Here are 17 films that contain oxygen, each with its minimum direct gap, electron affinity and ionisation energy as calculated using PBE+D3(BJ) in CP2K 2026.2. Before any of these values were calculated, the structures were relaxed using PBE.

| crystal | crystal structure | film | minimum direct gap (eV) | electron affinity (eV) | ionisation energy (eV) |
|---|---|---|---|---|---|
| La2O3(0001) | P-3m1 | 6.2 Å | 3.9 | 1.796 | 5.59 |
| LaLuO3(100) | Pnma | 6.0 Å | 2.9 | 2.181 | 5.09 |
| LaCuSO(100) | P4/nmm | 8.0 Å | 1.9 | 2.226 | 3.97 |
| BaMgC2O6(11-20) | R-3m | 5.1 Å | 3.9 | 2.413 | 6.34 |
| KBrO3(11-20) | R3m | 12.1 Å | 4.1 | 2.506 | 6.64 |
| La4S5O(010) | Cm | 4.3 Å | 2.5 | 2.717 | 5.07 |
| Mg2ZnO3(010) | Immm | 8.6 Å | 2.3 | 2.761 | 5.10 |
| Mg3Zn2O5(010) | Immm | 8.6 Å | 2.4 | 2.821 | 5.19 |
| MgSiO3(001) | C2/m | 22.2 Å | 2.6 | 3.576 | 6.13 |
| KSbO3(11-20) | R-3 | 5.5 Å | 2.3 | 3.580 | 5.92 |
| MgZnO2(11-20) | P3m1 | 9.9 Å | 2.1 | 3.687 | 5.75 |
| MgGeO3(001) | C2/c | 5.1 Å | 2.7 | 3.832 | 6.43 |
| ZnCdO2(11-20) | R3m | 3.4 Å | 1.8 | 4.039 | 5.60 |
| SiO2(0001) | P3_221 | 7.4 Å | 4.1 | 4.460 | 8.53 |
| AlInO3(11-20) | R3c | 10.4 Å | 1.7 | 5.025 | 6.73 |
| Ga2O3(100) | C2/m | 18.2 Å | 1.9 | 5.211 | 7.15 |
| ZnSnO3(0001) | R-3 | 14.3 Å | 1.7 | 5.395 | 7.04 |

The electron affinity and the ionisation energy move together for most of these crystals, a larger electron affinity generally coming with a higher ionisation energy. The trend is not without exceptions. The electron affinity of ZnCdO2(11-20) is larger than that of KBrO3(11-20), 4.039 eV compared with 2.506 eV, but the ionisation energy of ZnCdO2(11-20) is lower: 5.60 eV against 6.64 eV. Another pair that goes against the trend is La4S5O(010) and La2O3(0001). Although La4S5O(010) has a larger electron affinity (2.717 eV, against 1.796 eV for La2O3(0001)), its ionisation energy is lower: 5.07 eV as opposed to 5.59 eV.